The table lists the density, volume per atom and formation energy of 14 crystals of three elements. All values were calculated with MACE-MPA-0+D3(BJ) in MACE 0.3.16.

```
crystal,structure,density (g/cm³),volume per atom (Å³),formation energy (eV/atom)
YAlO3,cubic perovskite,5.44,10.01,-3.46
ZrHf3O8,P-43m,9.50,10.99,-3.70
ScInN2,Pmmn,6.57,11.86,-0.98
Mg2As2O7,C2/m,3.88,12.08,-2.06
GeSn3O8,Cm,5.73,13.44,-1.73
Zn5Cd3O8,Pm,6.03,13.62,-1.40
Zn3CdO4,Amm2,5.60,13.82,-1.41
ZnCdO2,R3m,6.12,14.23,-1.31
Mo2TeSe3,Imm2,7.18,21.45,-0.59
GaTlS2,P3m1,5.69,24.68,-0.40
NbCu3Te4,P-43m,6.54,25.20,-0.19
GaInSb2,R3m,5.60,31.72,-0.06
Cd5Te3Se2,Cm,5.65,32.38,-0.44
Cs2GeSe3,C2/m,4.24,37.51,-0.94
```

At the top of the range in density stands ZrHf3O8, with 9.50 g/cm³. At the bottom stands Mg2As2O7, with 3.88 g/cm³. Between density and volume per atom, no clear connection appears in this table. Density follows from the mean atomic mass and the volume per atom. The mass is divided by the volume. When u and Å³ are the units, multiplication by 1.6605 yields g/cm³. Nearly equal density does not mean equal volume per atom here. Zn3CdO4 has 5.60 g/cm³ and 13.82 Å³. Cd5Te3Se2 has 5.65 g/cm³ and 32.38 Å³.